We calculated the formation energy, density and mean nearest-neighbour distance of 10 crystals that contain silicon with PBEsol+D3(BJ), using VASP, and collected the results in this table.

```
crystal    structure  formation energy (eV/atom)  density (g/cm³)  mean nearest-neighbour distance (Å)
SiGeSn2O8       Immm                       -2.05              6.3                                1.860
MgSiN2         P-6m2                        0.31              2.7                                1.849
SiGe2Pb3        P3m1                        0.42              7.2                                2.695
SiGe2Sn3        P3m1                        0.07              5.3                                2.605
SiGe7           Pmm2                        0.01              5.0                                2.412
CdSiN2         P-6m2                        0.88              5.1                                1.937
SiO2             I-4                       -2.88              2.1                                1.618
SiSnPb8           Cm                        0.43              8.2                                2.824
SiGe8Sn           Cm                        0.03              5.2                                2.438
ZnSiN2         P-6m2                        0.23              4.5                                1.799
```

The density and the mean nearest-neighbour distance mostly move together, so a higher density usually means a larger mean nearest-neighbour distance. SiGeSn2O8 doesn't follow this tendency: its density is higher than that of SiGe7 (6.3 g/cm³ against 5.0 g/cm³), yet its mean nearest-neighbour distance is smaller (1.860 Å against 2.412 Å). CdSiN2 and SiGe8Sn nearly match in density (5.1 g/cm³ and 5.2 g/cm³), while their values of mean nearest-neighbour distance, 1.937 Å and 2.438 Å, are clearly apart. SiSnPb8 comes out on top for mean nearest-neighbour distance with 2.824 Å, while SiO2 sits at the bottom with 1.618 Å.